For 14 crystals of space group P-42m, the band gaps were calculated with r2SCAN, using VASP 6.6.1, and are given below. The crystal structures had been relaxed with PBEsol before these calculations. The mean atomic mass in the table was not a result of the calculations but followed from the formula.

| crystal | mean atomic mass (u) | band gap (eV) |
|---|---|---|
| Y2TiAlN4 | 38.59 | 0.00 |
| Li2AuAsSe4 | 75.21 | 0.00 |
| Ga4As2PN | 59.21 | 0.00 |
| In4As2PN | 81.76 | 0.00 |
| Hf2TiNbO8 | 52.15 | 0.18 |
| Al4As2PN | 37.84 | 0.25 |
| B4As2PN | 29.76 | 0.38 |
| Hf2TiMoO8 | 52.40 | 0.53 |
| Ga4SbAs2P | 72.68 | 0.55 |
| AlGaIn2As4 | 78.25 | 0.77 |
| Ga5CuSe8 | 74.57 | 0.81 |
| Cu8SO3 | 49.04 | 0.95 |
| Hf2TiGeO8 | 50.46 | 3.28 |
| ZrHf2TiO8 | 52.01 | 3.87 |

No clear relation between the band gap and the mean atomic mass was seen in this table. A mean band gap of 1.97 eV was found for the 4 crystals that contain hafnium, compared with 0.37 eV for the remaining ones.